Below are the density, band gap and mean nearest-neighbour distance of 8 crystals that contain lithium, as calculated using rev-vdW-DF2 in VASP 6.6.1. Mean atomic masses are taken from the formulae rather than from the calculations.

```
crystal   structure  mean atomic mass (u)  density (g/cm³)  band gap (eV)  mean nearest-neighbour distance (Å)
LiGaO2         P4mm                    27            3.320          0.000                                 1.90
LiAlO2         P4mm                    16            2.117          0.824                                 1.83
LiH       rock salt                     4            0.825          3.114                                 2.00
LiSi4Sn2       Amm2                    51            4.040          0.000                                 2.50
LiVP2Se6         C2                    59            4.356          0.000                                 2.31
LiCoPO4         R-3                    23            3.223          0.532                                 1.65
LiPd2Sn     Heusler                    85            8.974          0.000                                 2.73
Li4NCl        P-6m2                    13            1.693          1.004                                 2.11
```

The ranking by mean atomic mass follows the ranking by density exactly. At the top of the range for density is LiPd2Sn, with 8.974 g/cm³. At the bottom is LiH, with 0.825 g/cm³.